Values of ionisation energy and band gap for sheets that contain bromine

Calculations with PBE, performed in GPAW, provide the ionisation energy and band gap of the 15 sheets that contain bromine shown below.

```
crystal    ionisation energy (eV)  band gap (eV)
BiBr3                         7.3           2.97
Pb3BrCl5                      7.3           2.98
ZnSnBr6                       7.2           1.99
PbBrCl                        7.1           2.86
Pb3Br4Cl2                     7.1           2.81
LiBiBr4                       7.0           2.49
BiSbBr6                       6.9           2.55
ZrBrN                         6.5           1.81
Zn2SnBr6                      6.3           2.76
TiBrN                         6.3           0.61
SnPbI2Br2                     6.2           2.03
CrSBr                         5.9           0.50
In2PBr                        5.6           0.30
GaAuBr4                       5.5           0.69
Sn2BrN                        5.4           0.68
```

Averaged over the 3 crystals that contain chlorine, the ionisation energy is 7.2 eV. The remaining crystals give a mean of 6.3 eV. Across the table, the band gap is usually larger where the ionisation energy is higher. The tendency does not hold for ZnSnBr6 and Zn2SnBr6: ZnSnBr6 has the higher ionisation energy of the two, 7.2 eV against 6.3 eV, but its band gap, 1.99 eV, is smaller than that of Zn2SnBr6, 2.76 eV. A further exception is ZrBrN, whose ionisation energy of 6.5 eV is higher than the 6.2 eV of SnPbI2Br2, yet whose band gap of 1.81 eV is smaller than that of SnPbI2Br2 (2.03 eV).